Calculated heat capacity at 300 K and estimated Vickers hardness for 8 crystals that contain germanium (r2SCAN, VASP).

| crystal | structure | isobaric heat capacity at 300 K (J/(K·mol of atoms)) | estimated Vickers hardness (GPa) |
|---|---|---|---|
| Si3GeC4 | P-43m | 14.09 | 28.8 |
| SiGe3C4 | P-43m | 15.60 | 25.4 |
| GeC | zinc blende | 16.34 | 24.3 |
| Si7Ge | Amm2 | 20.19 | 10.3 |
| Si3Ge | Fmm2 | 20.74 | 7.6 |
| SiGe | zinc blende | 21.43 | 9.5 |
| SiGe | Pmma | 21.45 | 9.5 |
| SiGe | P-3m1 | 21.50 | 9.5 |

Range of heat capacity at 300 K: from 14.09 J/(K·mol of atoms) for Si3GeC4 up to 21.50 J/(K·mol of atoms) for SiGe (P-3m1). There is a general tendency here for a higher estimated Vickers hardness to go with a lower heat capacity at 300 K. SiGe (Pmma) goes against this: its estimated Vickers hardness is higher than that of Si3Ge (9.5 GPa against 7.6 GPa), yet its heat capacity at 300 K of 21.45 J/(K·mol of atoms) is higher than the 20.74 J/(K·mol of atoms) of Si3Ge.